### Distance to the site's neighbours, substitution energy and density of states near the Fermi level for a set of cadmium-doped crystals

Unnamed-code calculations with PBEsol gave the distance to the site's neighbours, substitution energy and density of states near the Fermi level of the 11 cadmium-doped crystals in the table.

```
crystal,crystal structure,defect,mean distance to neighbours (Å),substitution energy (eV),DOS within 0.4 eV of the Fermi level (states/eV per atom)
CaYMg4,F-43m,"Cd-doped, cell of 24 atoms",2.98,-0.52,0.791
Ga3AlAs4,Pm-3m,"Cd-doped, cell of 32 atoms",2.77,0.63,0.490
MoB4,Immm,"Cd-doped, cell of 25 atoms",2.27,4.09,0.155
Ca3InO,Pm-3m,"Cd-doped, cell of 35 atoms",2.81,1.06,0.465
Ti2InN,P6_3/mmc,"Cd-doped, cell of 32 atoms",3.01,0.20,0.519
ScMnAsO,P4/nmm,"Cd-doped, cell of 32 atoms",2.42,4.91,0.396
GaPt5P,P4/mmm,"Cd-doped, cell of 28 atoms",2.83,0.64,0.255
TiSi,Pnma,"Cd-doped, cell of 32 atoms",2.67,2.71,0.471
Ba2SrPt3Sb3,R32,"Cd-doped, cell of 36 atoms",2.70,1.47,0.539
Co,fcc,"Cd-doped, cell of 27 atoms",2.56,1.26,1.058
TiAlCu2,Heusler,"Cd-doped, cell of 32 atoms",2.66,0.84,0.438
```

On the whole, the distance to the site's neighbours is smaller for crystals whose substitution energy is higher. An exception: Cd-doped TiSi has a higher substitution energy than Cd-doped Co (2.71 eV against 1.26 eV), yet its distance to the site's neighbours is larger (2.67 Å against 2.56 Å). Cd-doped ScMnAsO has the highest substitution energy in the table (4.91 eV), and Cd-doped CaYMg4 has the lowest substitution energy (-0.52 eV). All defects are neutral. Defect energies refer to exchange of atoms with the pure elements.